Using PBEsol as implemented in the unnamed plane-wave code, the change in volume per atom and density of states near the Fermi level were calculated for 17 point defects in crystals that contain palladium. The results are shown below.

```
crystal     crystal structure                                             defect  change in volume (%)  DOS within 0.4 eV of the Fermi level (states/eV per atom)
PdPt4                    C2/m  12.5% Ni, +0.5% biaxial strain in the (001) plane                −1.842                                                      1.485
CuPd                CsCl type                         Ag-doped, cell of 32 atoms                 0.414                                                      0.857
La3Pd3As4               I-43d                                           8.33% Zn                 0.026                                                      0.701
Ti2PdPt9               P4/mmm                         Ag-doped, cell of 24 atoms                 0.525                                                      0.692
TiPd3                P6_3/mmc                         Hf-doped, cell of 48 atoms                 0.629                                                      0.473
LaPd2Sb2               P4/nmm                                             25% Ge                −3.655                                                      0.467
ScPd6Sb                P4/mmm                         As-doped, cell of 32 atoms                −0.841                                                      0.458
TaPd3                  I4/mmm                         Ag-doped, cell of 36 atoms                 0.349                                                      0.396
CuPd2Sn                P4/mmm                                             25% Pb                 1.378                                                      0.393
NiCuPd4Sn2               Pmmm                                             25% Pt                 0.416                                                      0.387
NiPdGe                 P4/nmm                                           12.5% Fe                 0.081                                                      0.375
Co2NiPdGe4                 Pm                                           12.5% Cu                 0.580                                                      0.361
Cu3Pd              Cu3Au type                                           16.7% Au                 6.375                                                      0.346
NiPdSiGe                 P2_1                         Pt-doped, cell of 32 atoms                 1.530                                                      0.333
Co3PdSi3Ge                 R3                         Zn-doped, cell of 32 atoms                −0.335                                                      0.328
PdGe                     Pnma                                           6.25% Si                −0.473                                                      0.279
Pd2Si                   P-62m                         Li-doped, cell of 27 atoms                −0.611                                                      0.193
```

In this set, no crystal has a change in volume per atom above that of Cu3Pd with 16.7% Au (6.375 %), and none has one below that of LaPd2Sb2 with 25% Ge (−3.655 %). The change in volume per atom does not follow the density of states near the Fermi level in any clear way for these crystals.

Hf-doped TiPd3 and LaPd2Sb2 with 25% Ge have nearly the same density of states near the Fermi level (0.473 states/eV per atom and 0.467 states/eV per atom), but clearly different changes in volume per atom (0.629 % and −3.655 %). The 4 crystals that contain copper have a mean change in volume per atom of 2.146 %. The others have a mean of −0.311 %.